**Calculated formation energy, density, elastic constant C12 and mean nearest-neighbour distance for crystals that contain copper**

Below are formation energy, density, elastic constant C12 and mean nearest-neighbour distance for 9 crystals that contain copper. They come from calculations with PET-MAD-S 1.6, carried out in UPET.

```
crystal	structure	formation energy (eV/atom)	density (g/cm³)	C12 (GPa)	mean nearest-neighbour distance (Å)
Cu3AsS3	R3c	-0.2374	4.8	36	2.251
MgCu2SeS2	I-4m2	-0.6551	4.1	48	2.300
CuBr	zinc blende	-0.4233	5.3	49	2.445
Al4CuPt	R-3m	-0.5733	6.1	77	2.510
Li4CuAgP2	R3m	-0.5194	4.1	47	2.512
Al4CuIr	I422	-0.4641	6.6	138	2.552
Nb2CuAuSi4	P-4m2	-0.3595	7.8	137	2.577
Al3Cu3Ag	R3m	0.0385	6.3	76	2.620
BaCuTe2	P4/nmm	-1.1034	6.1	44	2.825
```

Broadly, a higher density comes with a higher elastic constant C12 in this table, although the pattern is not strict. For BaCuTe2 and MgCu2SeS2 the order is different: BaCuTe2 has the higher density (6.1 g/cm³ versus 4.1 g/cm³), while its elastic constant C12 (44 GPa) is lower than that of MgCu2SeS2 (48 GPa). Al4CuIr has the highest elastic constant C12 here, at 138 GPa, and Cu3AsS3 the lowest, at 36 GPa. Some of these crystals exist only on paper, and calculations of this kind cannot show whether all of them can be made.